**Table of formation energy and density of states near the Fermi level for crystals of space group Pmn2_1**

For 10 crystals of space group Pmn2_1 I give here the formation energy and density of states near the Fermi level. The values come from my own calculations with PBEsol, run in SIESTA. I did not calculate the mean atomic mass: it follows from the formula alone.

| crystal | formation energy (eV/atom) | DOS within 0.2 eV of the Fermi level (states/eV per atom) | mean atomic mass (u) |
|---|---|---|---|
| MgGeB2C | 0.36 | 0.186 | 26.1 |
| FeCoB2 | -0.47 | 0.609 | 34.1 |
| ZnGeB2C | 0.48 | 0.153 | 34.3 |
| Si2GeC | 0.15 | 0.129 | 35.2 |
| TiSiSnC | 0.11 | 0.600 | 51.7 |
| Ni2SiGe | -0.45 | 0.290 | 54.5 |
| HgGeB2C | 0.48 | 0.187 | 61.4 |
| GaNi2As | -0.32 | 0.363 | 65.5 |
| GeSn2C | 0.56 | 0.085 | 80.5 |
| HfPtGe2 | -0.52 | 0.363 | 129.7 |

On the whole, the density of states near the Fermi level is lower where the formation energy is higher. HgGeB2C has a higher formation energy than Si2GeC (0.48 eV/atom against 0.15 eV/atom), yet its density of states near the Fermi level is higher: 0.187 states/eV per atom against 0.129 states/eV per atom. I find the highest density of states near the Fermi level for FeCoB2 and the lowest for GeSn2C, at 0.609 states/eV per atom and 0.085 states/eV per atom respectively. Taking only the 7 crystals that contain germanium, I get a mean density of states near the Fermi level of 0.199 states/eV per atom. For the rest the mean is 0.524 states/eV per atom.